The values of band gaps in the table come from MS2 calculations in GPAW 26.7.0 on 11 crystals that contain selenium. The structures come from a prior relaxation with PBEsol. We derive the mean atomic mass from the formula, not from the calculations.

```
crystal     structure  mean atomic mass (u)  band gap (eV)
Mg6TeSeS4          P3                  40.1           3.39
Zn3CdSe4        P-43m                  78.1           1.44
CdSe2            Pa-3                  90.1           1.06
CdSe         wurtzite                  95.7           1.00
KAu3Se2         P-3m1                 131.3           0.93
Ga2Cu2SeS3         Pc                  55.2           0.90
NaLiCu2Se2       P4mm                  52.5           0.62
In2Cu2SeS3         C2                  66.5           0.16
Cu2SeO             C2                  55.5           0.00
HfVSe4           Cmmm                  90.9           0.00
BeSnSe2          R-3m                  71.4           0.00
```

Across the table, the band gap gives no clear guide to the mean atomic mass. For the 3 crystals that contain sulfur, the mean band gap is 1.48 eV, while the remaining crystals average 0.63 eV.